Maximum zone-centre phonon frequency without LO shift and shear modulus of crystals of three elements

Listed below are the maximum zone-centre phonon frequency without LO shift and shear modulus of 11 crystals of three elements, as calculated with PET-OMat-S in UPET.

<table>
<tr><th>crystal</th><th>structure</th><th>max. phonon at Γ, no LO shift (cm⁻¹)</th><th>shear modulus (GPa)</th></tr>
<tr><td>Nb2Pd3S8</td><td>Pbam</td><td>378.3</td><td>16.2</td></tr>
<tr><td>GaCu6Bi</td><td>P-6m2</td><td>208.6</td><td>28.1</td></tr>
<tr><td>CoNi2Cu2</td><td>I4/mmm</td><td>273.7</td><td>69.7</td></tr>
<tr><td>NiCu2Ag</td><td>I-4m2</td><td>235.3</td><td>43.6</td></tr>
<tr><td>Ta2WSi6</td><td>C222</td><td>415.6</td><td>135.5</td></tr>
<tr><td>SrPd2O6</td><td>P-31m</td><td>586.0</td><td>32.5</td></tr>
<tr><td>AlNi6Bi</td><td>Pmm2</td><td>296.8</td><td>44.0</td></tr>
<tr><td>Si2SnPb5</td><td>P3m1</td><td>404.8</td><td>10.1</td></tr>
<tr><td>Pd8Si3Ge</td><td>Pm</td><td>389.8</td><td>38.0</td></tr>
<tr><td>Ga3As2P</td><td>Imm2</td><td>339.0</td><td>41.1</td></tr>
<tr><td>Pt8Si3Ge</td><td>Pm</td><td>412.5</td><td>38.7</td></tr>
</table>

Of all entries, SrPd2O6 has the highest maximum zone-centre phonon frequency without LO shift (586.0 cm⁻¹) and GaCu6Bi the lowest (208.6 cm⁻¹). As far as this table goes, shear modulus does not follow maximum zone-centre phonon frequency without LO shift in any clear way. With maximum zone-centre phonon frequency without LO shift values of 415.6 cm⁻¹ and 412.5 cm⁻¹, Ta2WSi6 and Pt8Si3Ge are almost alike in this respect. Their shear modulus, however, differs clearly, at 135.5 GPa and 38.7 GPa. The 3 crystals that contain copper have a mean maximum zone-centre phonon frequency without LO shift of 239.2 cm⁻¹. For the others, the mean is 402.9 cm⁻¹.